For 10 crystals of three elements, the mean nearest-neighbour distance and minimum direct gap were calculated in Quantum ESPRESSO with WC. The results are tabulated here. The column of mean atomic mass comes from the chemical formula alone.

| crystal | mean nearest-neighbour distance (Å) | mean atomic mass (u) | minimum direct gap (eV) |
|---|---|---|---|
| MgZnO2 (P4/mmm) | 2.122 | 30.42 | 2.8 |
| LuNbO4 (P-4m2) | 2.050 | 55.31 | 2.1 |
| MgZnO2 (P3m1) | 1.973 | 30.42 | 1.7 |
| AgPO3 (R3m) | 1.687 | 37.37 | 1.4 |
| ScPdSb (half-Heusler) | 2.728 | 91.05 | 1.2 |
| VCoSi (half-Heusler) | 2.326 | 45.99 | 1.0 |
| HfSnO4 (P4/mmm) | 2.193 | 60.20 | 0.8 |
| ZnCdTe2 (P3m1) | 2.683 | 108.25 | 0.7 |
| CsK2Bi (Heusler) | 3.772 | 105.02 | 0.5 |
| Zn3CdO4 (Amm2) | 1.980 | 46.57 | 0.2 |

AgPO3 sits at the bottom in mean nearest-neighbour distance with 1.687 Å. CsK2Bi sits at the top with 3.772 Å. A larger mean nearest-neighbour distance mostly goes with a higher mean atomic mass in this table. One case against the trend: for MgZnO2 (P4/mmm) the mean nearest-neighbour distance is 2.122 Å and the mean atomic mass is 30.42 u, for Zn3CdO4 the mean nearest-neighbour distance is 1.980 Å and the mean atomic mass is 46.57 u. The larger mean nearest-neighbour distance here comes with the lower mean atomic mass.